Point defects in crystals that contain zinc: gap between filled and empty levels and defect formation energy

The table lists 8 point defects in crystals that contain zinc with their gap between filled and empty levels and defect formation energy. I calculated all values with r2SCAN in VASP.

```
crystal,crystal structure,defect,gap between filled and empty levels (eV),defect formation energy (eV)
Mg2Zn3S5,R3m,"Mg-on-Zn antisite (site 3 of 3), cell of 30 atoms",3.1,-1.339
Mg2ZnCdS4,R3m,"Mg-on-Zn antisite, cell of 32 atoms",2.6,-1.440
MgZnCd2TeS3,Pm,"S vacancy (next to 1 Cd, 2 Mg and 1 Zn), cell of 31 atoms",2.0,3.784
MgZn6Te7,R3m,"Te interstitial, cell of 43 atoms",1.8,1.895
ZnCd2S3,Imm2,"Cd-on-Zn antisite, cell of 30 atoms",1.8,0.398
ZnAl2Se4,I-4,"Al vacancy (site 1 of 2), cell of 34 atoms",0.8,4.406
MgZn3O4,P3m1,"Zn interstitial, cell of 33 atoms",0.5,4.248
Sc6ZnGeN8,P-42m,"Zn-on-Sc antisite (site 3 of 3), cell of 32 atoms",0.0,5.172
```

For gap between filled and empty levels, the range runs from 0.0 eV for the Zn-on-Sc antisite in Sc6ZnGeN8 up to 3.1 eV for the Mg-on-Zn antisite in Mg2Zn3S5. As a rule, the defect formation energy is lower where the gap between filled and empty levels is larger, with some exceptions. I note an exception in the S vacancy in MgZnCd2TeS3 and the Cd-on-Zn antisite in ZnCd2S3. The gap between filled and empty levels is 2.0 eV for the S vacancy in MgZnCd2TeS3 and 1.8 eV for the Cd-on-Zn antisite in ZnCd2S3, and the defect formation energy is 3.784 eV and 0.398 eV, so the defect formation energy of the S vacancy in MgZnCd2TeS3 is higher. Mean gap between filled and empty levels: 2.4 eV for the 4 crystals that contain sulfur, 0.8 eV for all others.

I treat the defects as neutral, with energies for exchange of atoms with the pure elements.